Results for crystals with the cubic Laves structure: elastic constant C12, density, formation energy and lattice parameter a

Calculated values of elastic constant C12, density, formation energy and lattice parameter a follow for 10 crystals with the cubic Laves structure. Method: MACE-MPA-0. Program: MACE.

\begin{tabular}{lrrrr}
\hline
crystal & C12 (GPa) & density (g/cm³) & formation energy (eV/atom) & a (Å) \\
\hline
KSb2 & 28.2 & 4.841 & -0.2359 & 9.188 \\
LiAg2 & 37.7 & 6.070 & -0.0909 & 7.869 \\
ZrZn2 & 60.3 & 7.360 & -0.3016 & 7.372 \\
HfZn2 & 63.7 & 10.419 & -0.2192 & 7.333 \\
ThNi2 & 98.9 & 11.673 & -0.3475 & 7.354 \\
Co2Mo & 138.3 & 9.837 & 0.0413 & 6.610 \\
TiNi2 & 139.7 & 7.217 & -0.3475 & 6.725 \\
MgRu2 & 144.8 & 7.811 & 0.1683 & 7.275 \\
ThPt2 & 154.7 & 17.228 & -1.0039 & 7.828 \\
V2W & 158.7 & 11.018 & -0.0459 & 7.010 \\
\hline
\end{tabular}

V2W has the highest elastic constant C12 in the table, at 158.7 GPa, and KSb2 the lowest, at 28.2 GPa. As a rule, though with exceptions, a crystal with a higher density here also has a higher elastic constant C12. Not every pair follows the tendency. HfZn2 has a higher density than TiNi2 (10.419 g/cm³ and 7.217 g/cm³), but its elastic constant C12 is lower (63.7 GPa and 139.7 GPa). For ZrZn2 and TiNi2 the density is nearly equal, 7.360 g/cm³ against 7.217 g/cm³, whilst the elastic constant C12 is 60.3 GPa against 139.7 GPa.